Using FLEUR MaX-R8.1 with LDA (VWN), we computed the densities of states near the Fermi level for a set of 15 crystals that contain titanium, listed in the table that follows. We took structures that had already been relaxed with PBEsol. The column with the mean atomic mass needs no calculation, since it follows from the chemical formula.

```
crystal             DOS within 0.2 eV of the Fermi level (states/eV per atom)  mean atomic mass (u)
Ti4C3N (Pm-3m)                                                           0.22                    30
TiSi2 (Cmcm)                                                             0.26                    35
HfTiSi2 (Pmc2_1)                                                         0.28                    71
TiTaVC3 (P3m1)                                                           0.34                    53
ZrTi2N3 (I4/mmm)                                                         0.38                    38
TiB (Pnma)                                                               0.51                    29
TiNiSi4 (F222)                                                           0.57                    36
Ti5Si3Ge2 (P2/m)                                                         0.57                    47
Ti2InGe (P6_3/mmc)                                                       0.64                    71
ZrTi2VSi4 (Pmmm)                                                         0.66                    44
TiRu2BiO6 (R3)                                                           0.70                    55
TiTaGe2 (Pmmm)                                                           0.71                    94
TiZn3 (Cu3Au type)                                                       0.78                    61
TiMo3 (P2/m)                                                             0.79                    84
TiWGe (P-62m)                                                            0.90                   101
```

TiWGe stands out with the highest density of states near the Fermi level in the table (0.90 states/eV per atom), and Ti4C3N has the lowest density of states near the Fermi level (0.22 states/eV per atom). As a rule, though not without exceptions, a crystal with a higher density of states near the Fermi level in this table also has a higher mean atomic mass. An exception to this trend shows up with ZrTi2VSi4 and HfTiSi2. Although ZrTi2VSi4 has the higher density of states near the Fermi level of the two (0.66 states/eV per atom against 0.28 states/eV per atom), its mean atomic mass is lower, at 44 u against 71 u. Calculations like these don't tell us whether all of these crystals can actually be made, and some of them exist only on paper.